### Calculated volume per atom and density of crystals of the NiAs type

Table 1 gives calculated values of volume per atom and density for 7 crystals of the NiAs type. The calculations used PBE and were run in the unnamed plane-wave code. The mean atomic mass requires no calculation beyond the formula of each crystal.

| crystal | volume per atom (Å³) | density (g/cm³) | mean atomic mass (u) |
|---|---|---|---|
| TaN | 10.90 | 14.8 | 97.48 |
| GdN | 15.78 | 9.0 | 85.63 |
| GeBr | 28.07 | 4.5 | 76.27 |
| CdS | 21.22 | 5.7 | 72.23 |
| KBr | 37.83 | 2.6 | 59.50 |
| BSe | 13.47 | 5.5 | 44.89 |
| LiBr | 20.86 | 3.5 | 43.42 |

The data show a tendency for the density and the mean atomic mass to move together. A crystal with a higher density mostly has a higher mean atomic mass. The trend does not hold for CdS relative to GeBr. The density is higher for CdS (5.7 g/cm³) than for GeBr (4.5 g/cm³). The mean atomic mass of CdS (72.23 u) is nonetheless lower than that of GeBr (76.27 u). Although the atoms of GeBr are heavier than those of CdS, GeBr is less dense. The reason is its volume per atom of 28.07 Å³, compared with 21.22 Å³. Density is mean atomic mass divided by this volume. At 14.8 g/cm³, the density of TaN is the highest in the set. At 2.6 g/cm³, that of KBr is the lowest.

PBE usually gives volumes slightly larger than measured ones. The densities are therefore slightly too low.